For this screening we calculated the volume per atom and band gap of 6 crystals of space group Pm-3m using PW91 as implemented in GPAW 26.7.0, and the results are collected in the table.

| crystal | volume per atom (Å³) | band gap (eV) |
|---|---|---|
| Zr3VC4 | 12.09 | 0.0 |
| Zr3TaC4 | 12.46 | 0.0 |
| Zr3NbC4 | 12.49 | 0.0 |
| Na4HF3 | 13.00 | 5.3 |
| Zr4Se3S | 19.91 | 0.0 |
| Lu4Se3S | 21.67 | 0.0 |

We see no clear connection between the volume per atom and the band gap across these crystals.

Band gaps calculated with PW91 are usually smaller than measured ones.